For 13 films that contain nitrogen, the electron affinity and surface energy given below were calculated at the PBEsol level using VASP.

```
crystal         crystal structure    film  electron affinity (eV)  surface energy (J/m²)
In2SbN(11-20)                 R3m   3.9 Å                    4.01                    0.2
Sc2GaInN4(010)             P2_1/m   4.7 Å                    4.19                    2.3
MgGeN2(11-20)                P3m1   4.8 Å                    4.35                    1.4
GaBN2(11-20)                 P3m1   5.7 Å                    3.28                    0.4
Sc2InN3(100)                 C2/m  13.6 Å                    3.40                    1.1
CaLiN(010)                   Pnma   7.3 Å                    2.29                    1.0
AlBN2(010)                 Pmn2_1  10.1 Å                    4.65                    5.7
ScGaN2(10-10)                R-3m   3.6 Å                    3.49                    1.8
Sc3InN4(110)               P4/mmm   6.8 Å                    2.78                    1.2
AlIn2BN4(100)                 I-4  11.4 Å                    4.72                    2.4
Ga5InN6(10-10)               P31m   4.9 Å                    4.62                    1.9
SiN2(110)                    Pa-3   9.4 Å                    5.00                    4.6
Al3AsN2(11-20)               P3m1   8.2 Å                    4.12                    0.6
```

- The largest electron affinity in the table belongs to SiN2(110) (5.00 eV). The smallest belongs to CaLiN(010) (2.29 eV).
- As a rule, though not without exception, the crystals with a higher surface energy also show a larger electron affinity.
- Sc3InN4(110) and In2SbN(11-20) run against this tendency. The surface energy of Sc3InN4(110) is higher (1.2 J/m² against 0.2 J/m²), yet its electron affinity is smaller (2.78 eV against 4.01 eV).
- The 3 crystals that contain aluminium have a mean electron affinity of 4.50 eV, compared with 3.74 eV for the rest.